We calculated the mean nearest-neighbour distance and surface energy of 7 films with (010) faces that contain cobalt with SevenNet-l3i5, using SevenNet 0.13.0, and list them in the following table.

```
crystal         crystal structure    film  mean nearest-neighbour distance (Å)  surface energy (J/m²)
Al3CoNiPt(010)               Amm2   8.2 Å                                 2.46                   1.22
Al3CoNiCu(010)               Amm2   8.2 Å                                 2.45                   1.29
Al2CoCu(010)               Pmn2_1   9.4 Å                                 2.47                   1.52
CoNiGe2(010)               Pmn2_1  10.6 Å                                 2.37                   1.54
CoB(010)                     Cmcm  10.7 Å                                 1.97                   2.37
FeCo(010)                    Cmmm   8.0 Å                                 2.39                   2.54
FeCoB2(010)                Pmc2_1   7.8 Å                                 1.94                   2.67
```

Al3CoNiPt(010) sits at the bottom of the surface energy range with 1.22 J/m², and FeCoB2(010) at the top with 2.67 J/m². A larger mean nearest-neighbour distance mostly goes with a lower surface energy, though not in every case. Al2CoCu(010) runs against this trend: its mean nearest-neighbour distance is larger than that of Al3CoNiPt(010) (2.47 Å against 2.46 Å), yet its surface energy is higher (1.52 J/m² against 1.22 J/m²). The mean nearest-neighbour distance of CoNiGe2(010) (2.37 Å) is close to that of FeCo(010) (2.39 Å), yet their surface energy values differ clearly (1.54 J/m² and 2.54 J/m²). A mean surface energy of 1.34 J/m² holds for the 3 crystals that contain aluminium, compared with 2.28 J/m² for the remaining ones.